Crystals of the CdI2 type: calculated formation energy and lattice parameter c

For 16 crystals of the CdI2 type, the formation energy and lattice parameter c given in the table were obtained from PET-OMat-S calculations performed with UPET. The column of mean atomic masses is derived from the formulas and is not a result of the calculations.

```
crystal  formation energy (eV/atom)  mean atomic mass (u)   c (Å)
Ta2C                          −0.63                   125  4.9674
SrGe2                         −0.51                    78  5.2551
CaGe2                         −0.48                    62  5.0430
RhTe2                         −0.40                   119  5.4562
BaSi2                         −0.34                    64  5.3568
Al2Cu                         −0.10                    39  6.2214
TiW2                          −0.07                   139  2.7996
Nb2Si                         −0.06                    71  5.5797
NbW2                          −0.05                   154  2.7888
Ag2Au                         −0.04                   138  7.1478
Ga2Cu                         −0.01                    68  6.0312
Co2Ni                          0.01                    59  6.0853
Cu2Rh                          0.04                    77  6.3489
Co2Rh                          0.07                    74  6.2224
In2Cu                          0.10                    98  6.5715
VCr2                           0.28                    52  5.7329
```

The lattice parameter c is largest for Ag2Au (7.1478 Å) and smallest for NbW2 (2.7888 Å). In general, a higher formation energy goes along with a larger lattice parameter c in this set. This trend does not hold for every pair, however. Of VCr2 and Ag2Au, VCr2 has the higher formation energy (0.28 eV/atom against −0.04 eV/atom), yet its lattice parameter c (5.7329 Å) is smaller than that of Ag2Au (7.1478 Å). The lattice parameter c shows no monotonic trend along the series Al2Cu 6.2214 Å, Ga2Cu 6.0312 Å, In2Cu 6.5715 Å, where only one element changes, moving down its group. The 4 crystals that contain copper have a mean lattice parameter c of 6.2933 Å, while the remaining ones average 5.2029 Å.